### Single layers: in-plane Young's modulus, electron affinity and band gap

The in-plane Young's modulus, electron affinity and band gap below were calculated for 6 single layers with PBE+D3, using CP2K.

```json
[
  {"crystal": "Al2SeS", "in-plane Young's modulus (N/m)": 76.6, "electron affinity (eV)": 3.938, "band gap (eV)": 2.016},
  {"crystal": "In2Se3", "in-plane Young's modulus (N/m)": 76.6, "electron affinity (eV)": 5.704, "band gap (eV)": 0.454},
  {"crystal": "GaInTe2", "in-plane Young's modulus (N/m)": 48.4, "electron affinity (eV)": 3.950, "band gap (eV)": 1.411},
  {"crystal": "CdCl2", "in-plane Young's modulus (N/m)": 27.6, "electron affinity (eV)": 4.161, "band gap (eV)": 3.955},
  {"crystal": "CdBr2", "in-plane Young's modulus (N/m)": 27.4, "electron affinity (eV)": 4.091, "band gap (eV)": 3.297},
  {"crystal": "CdI2", "in-plane Young's modulus (N/m)": 26.1, "electron affinity (eV)": 3.963, "band gap (eV)": 2.459}
]
```

The largest band gap belongs to CdCl2 at 3.955 eV, the smallest band gap to In2Se3 at 0.454 eV. Crystals with a larger band gap mostly have a lower in-plane Young's modulus.

CdCl2 and CdI2 are an exception. With 3.955 eV against 2.459 eV, CdCl2 has the larger band gap, yet its in-plane Young's modulus of 27.6 N/m is higher than the 26.1 N/m of CdI2. Mean band gap: 3.237 eV for the 3 crystals that contain cadmium, 1.294 eV for the others.